Density and volume per atom for a set of crystals of space group Cmc2_1

The density and volume per atom listed here for 15 crystals of space group Cmc2_1 are calculated values (PET-MAD-S 1.6, UPET 0.3.1). The mean atomic mass is taken from the formula, not computed.

| crystal | mean atomic mass (u) | density (g/cm³) | volume per atom (Å³) |
|---|---|---|---|
| PdBi | 158 | 12.2 | 21.50 |
| WMo2N3 | 70 | 11.6 | 9.98 |
| ZrWMoN3 | 69 | 10.6 | 10.82 |
| PdPt2Se3 | 122 | 10.3 | 19.74 |
| Pd2As | 96 | 10.2 | 15.57 |
| TaMo3As4 | 96 | 9.5 | 16.76 |
| CuGe2N3 | 42 | 6.2 | 11.17 |
| Ga3AsN2 | 52 | 6.0 | 14.38 |
| Ba2YInSe5 | 97 | 5.3 | 30.39 |
| BaMo2Se2O11 | 41 | 4.5 | 15.44 |
| CsKSe3 | 82 | 3.9 | 34.95 |
| Na2Se3 | 57 | 3.8 | 24.84 |
| HC2N3 | 11 | 3.2 | 5.74 |
| Na2SiO3 | 20 | 2.7 | 12.72 |
| K2SeS2 | 44 | 2.6 | 28.11 |

Sorting by density roughly sorts by mean atomic mass as well, with higher mean atomic masses mostly among crystals of higher density. An exception: ZrWMoN3 has a higher density than Ba2YInSe5 (10.6 g/cm³ against 5.3 g/cm³), yet its mean atomic mass is lower (69 u against 97 u). Volume per atom: 30.39 Å³ for Ba2YInSe5, 10.82 Å³ for ZrWMoN3. This difference is why Ba2YInSe5 is the less dense crystal, although its atoms are heavier. These results say nothing about whether every crystal listed can be made. Some have only been proposed on paper.